## Calculated defect formation energy and maximum gap near the Fermi level of selenium interstitials

Listed below are 12 selenium interstitials and their defect formation energy and maximum gap near the Fermi level, each computed in VASP 6.6.1 with PBEsol.

| crystal | crystal structure | defect | defect formation energy (eV) | max. gap near the Fermi level (eV) |
|---|---|---|---|---|
| Cd10Se9S | Cm | Se interstitial, cell of 41 atoms | 1.519 | 0.27 |
| MgZn5Te3Se3 | P3m1 | Se interstitial, cell of 37 atoms | 0.764 | 0.56 |
| CaSe | rock salt | Se interstitial, cell of 33 atoms | 2.492 | 1.71 |
| NaBiSe2 | R3m | Se interstitial, cell of 33 atoms | 1.756 | 0.23 |
| BaSe | rock salt | Se interstitial, cell of 33 atoms | 5.403 | 1.62 |
| NaAl3H6Se2O14 | R-3m | Se interstitial, cell of 27 atoms | 2.959 | 2.03 |
| VCu3Se4 | P-43m | Se interstitial, cell of 33 atoms | 2.007 | 0.50 |
| MgZn2SeS2 | P3m1 | Se interstitial, cell of 25 atoms | 2.145 | 1.59 |
| Na2SeO4 | Fddd | Se interstitial, cell of 29 atoms | 2.302 | 2.41 |
| BeSe | zinc blende | Se interstitial, cell of 55 atoms | 4.187 | 1.74 |
| MgCd5Se3S3 | Pm | Se interstitial, cell of 25 atoms | 1.676 | 0.55 |
| Na3AlGeSe | Ima2 | Se interstitial, cell of 25 atoms | −1.339 | 0.34 |

In general, the maximum gap near the Fermi level is larger where the defect formation energy is higher. This does not hold for the Se interstitial in BaSe compared with the Se interstitial in Na2SeO4. With a higher defect formation energy, 5.403 eV versus 2.302 eV, the Se interstitial in BaSe nonetheless has a smaller maximum gap near the Fermi level, 1.62 eV versus 2.41 eV.

For the Se interstitial in NaBiSe2 and the Se interstitial in MgZn5Te3Se3, the tendency is not followed either. The Se interstitial in NaBiSe2 is found to have the higher defect formation energy of the two (1.756 eV and 0.764 eV, respectively), whereas the maximum gap near the Fermi level calculated for the Se interstitial in NaBiSe2 (0.23 eV) is smaller than that calculated for the Se interstitial in MgZn5Te3Se3 (0.56 eV). The maximum gaps near the Fermi level range from 0.23 eV for the Se interstitial in NaBiSe2 to 2.41 eV for the Se interstitial in Na2SeO4. The defects are neutral, and their energies refer to atoms exchanged with the pure elements.